Data on crystals of four elements: maximum atomic spin moment, degree of spin polarisation near the Fermi level and density of states near the Fermi level

This table gives maximum atomic spin moment, degree of spin polarisation near the Fermi level and density of states near the Fermi level for 11 crystals of four elements. They were computed in Quantum ESPRESSO 7.5 at the revPBE level. The crystal structures were relaxed beforehand with PBEsol.

```
crystal     structure  max. spin moment of an atom (μB)  degree of spin polarisation (%)  DOS within 0.2 eV of the Fermi level (states/eV per atom)
Cs2MnTlF6       Fm-3m                              3.34                           100.00                                                        0.3
Cs2MnTlCl6      Fm-3m                              3.68                           100.00                                                        0.2
NiCuSn2O6          R3                              1.61                            99.03                                                        0.4
Ba2CaOsO6       Fm-3m                              0.83                            87.62                                                        0.5
Sr2CrCuO4      P4/mmm                              2.61                            72.65                                                        0.3
Sr2MnAlO6      P4/mmm                              1.94                            63.33                                                        0.6
Sr2VMnO6       P4/mmm                              2.49                            27.08                                                        0.2
Sr2MnFeO6      P4/mmm                              2.73                            26.78                                                        0.2
CoRu5Si2Ge       Amm2                              0.87                            16.05                                                        0.8
Cs2MnTlH6       Fm-3m                              2.74                             5.66                                                        0.2
BaSrRu2O6      P4/mmm                              0.96                             1.11                                                        0.5
```

Cs2MnTlCl6 has the largest maximum atomic spin moment, 3.68 μB, while Ba2CaOsO6 has the smallest, 0.83 μB. Crystals with a higher density of states near the Fermi level mostly have a smaller maximum atomic spin moment. Cs2MnTlF6 departs from this pattern relative to Sr2VMnO6. Its density of states near the Fermi level is higher, 0.3 states/eV per atom against 0.2 states/eV per atom, while its maximum atomic spin moment is larger, 3.34 μB against 2.49 μB. The 3 crystals that contain thallium have a mean maximum atomic spin moment of 3.25 μB, the others one of 1.75 μB.